**Outward shift of the neighbours, maximum shift of a host atom and defect formation energy across a set of point defects in crystals that contain boron**

The table below collects the outward shift of the neighbours, maximum shift of a host atom and defect formation energy of 7 point defects in crystals that contain boron, all of them calculated with rev-vdW-DF2 in VASP 6.6.1.

```
crystal,crystal structure,defect,mean outward shift of neighbours (Å),max. shift of a host atom (Å),defect formation energy (eV)
NbBSe,R-3m,"B vacancy, cell of 23 atoms",0.03,0.07,2.389
BN,Fmm2,"B vacancy, +0.75% biaxial strain in the (010) plane, cell of 23 atoms",0.10,0.11,9.942
AlBN2,Cm,"B-on-Al antisite, cell of 32 atoms",-0.21,0.23,1.194
BSbN2,P3m1,"N vacancy (site 4 of 4), cell of 31 atoms",0.22,0.26,5.882
GaBSbN,R3m,"B-on-Ga antisite, cell of 28 atoms",-0.41,0.44,2.083
AlB3N4,Pm,"B vacancy (site 1 of 3), cell of 31 atoms",0.21,0.49,7.385
GaBS2,P-6m2,"Ga vacancy, cell of 31 atoms",0.14,1.17,3.099
```

The outward shift of the neighbours and the defect formation energy tend to go together: where the outward shift of the neighbours is larger, the defect formation energy is mostly higher as well. The tendency does not hold everywhere. Compared with the B vacancy in BN, the N vacancy in BSbN2 has the larger outward shift of the neighbours (0.22 Å against 0.10 Å) but a defect formation energy that is lower, 5.882 eV against 9.942 eV.